# Table of calculated formation energy, density of states near the Fermi level and lattice parameter a for crystals of space group P3m1 that contain selenium

Calculations with rev-vdW-DF2, carried out in VASP 6.6.1, provided the formation energy, density of states near the Fermi level and lattice parameter a of the 9 crystals of space group P3m1 that contain selenium given in the table.

| crystal | formation energy (eV/atom) | DOS within 0.2 eV of the Fermi level (states/eV per atom) | a (Å) |
|---|---|---|---|
| ReWTe2Se2 | −0.0886 | 0.6 | 3.41 |
| Cd2SnTe2Se | −0.3577 | 0.1 | 4.29 |
| TiSnTe2Se2 | −0.4171 | 0.6 | 3.66 |
| VPtSnSe6 | −0.4222 | 0.4 | 3.72 |
| VPtSe3S | −0.5517 | 0.5 | 3.60 |
| VPtSe2S2 | −0.5906 | 0.4 | 3.53 |
| NbReSe2S2 | −0.6622 | 0.8 | 3.35 |
| ZrMoTeSe3 | −0.7456 | 0.5 | 3.48 |
| ZrHfTeSe3 | −1.2232 | 0.2 | 3.79 |

No clear relation between the formation energy and the lattice parameter a is apparent in this table. The highest formation energy in the table is found for ReWTe2Se2, at −0.0886 eV/atom, and the lowest for ZrHfTeSe3, at −1.2232 eV/atom. The calculations do not establish that each of these crystals can be made, and several are known only as hypothetical structures.